Using SIESTA at the PBE level, the formation energy and net spin moment per atom were obtained for 8 crystals of space group P-6m2 that contain carbon. They are listed below. Unlike the other columns, the mean atomic mass comes directly from the formula.

```
crystal    formation energy (eV/atom)  net moment per atom (μB)  mean atomic mass (u)
TiNb4C2N3                     -0.9373                       0.0                 48.55
Ti6CrGeC4                     -0.7245                       0.2                 38.32
Ti6CrSiC4                     -0.7197                       0.2                 34.61
Ti6CrAlC4                     -0.6892                       0.2                 34.52
Nb3CrC2N2                     -0.6603                       0.3                 47.84
ZrTi6CrC4                     -0.5997                       0.2                 39.87
Ti6NbCrC4                     -0.5844                       0.2                 40.01
Mn4AlInC2                     -0.1177                       1.0                 48.20
```

Mn4AlInC2 has the highest formation energy in the table (-0.1177 eV/atom) and TiNb4C2N3 the lowest (-0.9373 eV/atom). There is a general tendency for the formation energy to increase with the net spin moment per atom. Nb3CrC2N2 and Ti6NbCrC4 go against this: Nb3CrC2N2 has the larger net spin moment per atom (0.3 μB against 0.2 μB), yet its formation energy is lower (-0.6603 eV/atom against -0.5844 eV/atom).